# Band gaps for a set of crystals that contain indium

The band gaps listed here for 8 crystals that contain indium are calculated values (HSE12s, VASP 6.6.1). All crystal structures had been relaxed with PBEsol before these calculations. Unlike the other columns, the mean atomic mass is fixed by the formula alone.

```
crystal     structure  band gap (eV)  mean atomic mass (u)
Al2GaInN4         R3m            2.3                  36.8
Al2GaInP4         R3m            1.8                  45.3
LiInCd2Se4      I-42m            2.2                  82.8
NaInCd2Se4      I-42m            2.0                  84.8
InCd2CuSe4      I-42m            1.2                  89.9
InCd2AgSe4      I-42m            1.3                  95.4
InCd2AuSe4      I-42m            0.7                 106.6
In2BiSb        P2_1/m            0.0                 140.1
```

- On the whole, the band gap is smaller for crystals whose mean atomic mass is higher.
- Not every pair fits. Although the mean atomic mass of LiInCd2Se4 is higher than that of Al2GaInP4 (82.8 u, 45.3 u), its band gap, 2.2 eV, is larger than the 1.8 eV of Al2GaInP4.
- Along InCd2CuSe4 1.2 eV, InCd2AgSe4 1.3 eV, InCd2AuSe4 0.7 eV the band gap changes direction at least once going down the group.

Such calculations cannot tell whether all of these crystals can be prepared. Some of them are known only on paper.